### Table of band gaps for crystals that contain nitrogen

We calculate the band gaps of 11 crystals that contain nitrogen with HSE06@PBE, using GPAW, and collect the results in the table below. The crystal structures were relaxed with r2SCAN+rVV10 before these calculations. You do not need a calculation for the mean atomic mass, since the formula already gives it.

```
crystal  structure  band gap (eV)  mean atomic mass (u)
B2PN         P-6m2           0.68                 16.65
InBN2         C2/m           1.25                 38.41
InBN2         Pmm2           1.38                 38.41
ReNCl4          I4           2.06                 57.00
B6AsN5         R32           2.31                 17.48
AlN       P6_3/mmc           3.01                 20.49
AlN          P-6m2           3.04                 20.49
Al3B4N7         Cm           4.11                 15.87
AlB2N3        C2/m           4.44                 15.10
BN            Fmm2           4.61                 12.41
BN        P6_3/mmc           4.82                 12.41
```

The mean atomic mass and the band gap mostly move in opposite directions: where the mean atomic mass is higher, the band gap is usually smaller. ReNCl4 and B2PN go against the tendency. The mean atomic mass of ReNCl4 is higher (57.00 u, compared with 16.65 u), and still its band gap is larger: 2.06 eV compared with 0.68 eV. The band gap is largest for BN (P6_3/mmc), at 4.82 eV, and smallest for B2PN, at 0.68 eV.